The table holds density, volume per atom and shear modulus for 13 crystals of two elements. The values come from PET-OMat-S+D3(BJ) calculations run in UPET.

| crystal | structure | density (g/cm³) | volume per atom (Å³) | shear modulus (GPa) |
|---|---|---|---|---|
| InTe | P6_3/mmc | 5.681 | 35.43 | 12.74 |
| Mg3Bi2 | P-3m1 | 5.985 | 27.24 | 14.88 |
| CdAs2 | I4_122 | 5.811 | 24.98 | 17.47 |
| TiCl4 | P2/c | 2.531 | 24.88 | 7.12 |
| P2Se3 | R-3m | 4.844 | 20.49 | 20.81 |
| Sn3N4 | P31c | 5.742 | 17.03 | 42.15 |
| FeSe2 | Pnnm | 7.374 | 16.05 | 99.86 |
| MnS2 | P-1 | 4.222 | 15.61 | 33.47 |
| TaF5 | I4/m | 5.206 | 14.67 | 18.31 |
| Cu2S | antifluorite | 6.461 | 13.63 | 26.83 |
| GaN | zinc blende | 6.038 | 11.51 | 107.40 |
| SnO2 | Pa-3 | 7.346 | 11.36 | 102.37 |
| SiO2 | CdI2 type | 3.568 | 9.32 | 64.87 |

The tendency is clear but not strict: a larger volume per atom usually means a lower shear modulus. Compare Sn3N4 with TaF5: volume per atom 17.03 Å³ against 14.67 Å³, shear modulus 42.15 GPa against 18.31 GPa. The volume per atom of Sn3N4 is larger, yet its shear modulus is higher. The highest shear modulus in the table belongs to GaN (107.40 GPa), the lowest to TiCl4 (7.12 GPa).